Using FLEUR MaX-R8.1 and PBE, we calculated the maximum atomic spin moments for 10 crystals with the Heusler structure, and the table shows the results. The crystal structures were relaxed beforehand with LDA, a different method from the one used for these values. The average atomic mass comes from the chemical formula rather than from the calculations.

| crystal | mean atomic mass (u) | max. spin moment of an atom (μB) |
|---|---|---|
| AlCo2Mo | 60.2 | 1.156 |
| MnCo2Si | 50.2 | 2.855 |
| FeCo2Si | 50.4 | 2.651 |
| MnCrGe2 | 63.0 | 1.877 |
| CrCo2Si | 49.5 | 1.912 |
| Co2RuSi | 61.8 | 1.382 |
| MnNi2Sb | 73.5 | 3.321 |
| MnCrAl2 | 40.2 | 2.174 |
| MnCrGa2 | 61.6 | 2.091 |
| VCo2Si | 49.2 | 1.024 |

Of all the crystals here, MnNi2Sb has the largest maximum atomic spin moment (3.321 μB) and VCo2Si the smallest (1.024 μB). Sorting the crystals by mean atomic mass does not bring any clear order to their maximum atomic spin moments. Although the mean atomic mass of MnCo2Si (50.2 u) is close to that of CrCo2Si (49.5 u), the two differ clearly in maximum atomic spin moment: 2.855 μB for MnCo2Si, 1.912 μB for CrCo2Si.